**Formation energy, volume per atom and density across a set of crystals that contain tungsten**

Here we collect 16 crystals that contain tungsten and list their formation energy, volume per atom and density. All values were calculated with PBE, using Quantum ESPRESSO.

```
crystal            formation energy (eV/atom)  volume per atom (Å³)  density (g/cm³)
PtW3 (Cu3Au type)                      -0.008                  15.9             19.6
AuW3 (Fm-3m)                            0.549                  16.6             18.7
TaW5 (Cmmm)                            -0.040                  16.4             18.6
PtWMo2 (P4/mmm)                        -0.066                  15.6             15.1
W3Mo5 (Im-3m)                          -0.004                  15.9             13.5
WMo2 (Fmmm)                             0.001                  15.9             13.1
WMo3N2 (Imm2)                          -0.251                  12.2             11.3
TiW2B6 (R-3m)                          -0.459                   8.7             10.1
Al7Rh3WMo (P312)                       -0.370                  14.9              7.2
WO3 (P-42_1m)                          -2.141                  14.3              6.7
NaLaW2O8 (I-4)                         -2.532                  14.4              6.3
Ti3WSi4 (Pmm2)                         -0.387                  14.9              6.1
SrCaW2O8 (I-4)                         -2.650                  14.3              6.0
Sr2CuWSe6 (Fm-3m)                      -0.653                  25.2              5.9
WSe3 (P4/ncc)                          -0.101                  32.1              5.4
Ba3WSe6 (Fm-3m)                        -1.066                  33.4              5.3
```

If we sort the table by formation energy, AuW3 comes out on top with 0.549 eV/atom and SrCaW2O8 at the bottom with -2.650 eV/atom. As a rule, the crystals with a higher formation energy also have a higher density, though the rule is not strict. A counterexample is WSe3, which has a higher formation energy than WO3 (-0.101 eV/atom against -2.141 eV/atom) and still a density that is lower (5.4 g/cm³ against 6.7 g/cm³). It helps to group the crystals. Those that contain oxygen, 3 in all, have a mean formation energy of -2.441 eV/atom, while the others come to -0.220 eV/atom.